The table below lists the distance to the site's neighbours and change in volume per atom of 8 point defects in crystals that contain hafnium. I calculate all values with PBE in VASP.

| crystal | crystal structure | defect | mean distance to neighbours (Å) | change in volume (%) |
|---|---|---|---|---|
| ZrHf3N4 | Pm-3m | 25% C | 2.289 | 1.88 |
| Sr2Hf7O16 | R-3 | Sc-doped, cell of 25 atoms | 2.138 | 0.49 |
| Hf2SN2 | P-3m1 | 25% C | 2.149 | 1.70 |
| HfFe2 | cubic Laves | 12.5% Zr | 2.935 | 0.27 |
| ZrHfCo4Si4 | P4/mmm | 25% Al | 2.403 | 4.02 |
| Zr2HfCN2 | Imm2 | 25% Cl | 2.619 | 9.07 |
| HfTaSi | Amm2 | 8.33% Y | 2.962 | 0.90 |
| Hf3TaC2N2 | R-3m | Ti-doped, cell of 32 atoms | 2.245 | -0.93 |

HfTaSi with 8.33% Y has the largest distance to the site's neighbours in the table, 2.962 Å, and Sc-doped Sr2Hf7O16 the smallest, 2.138 Å. Between the change in volume per atom and the distance to the site's neighbours, this table shows no clear relation. The crystals that contain nitrogen (4 of them) have a mean distance to the site's neighbours of 2.325 Å, the others one of 2.610 Å.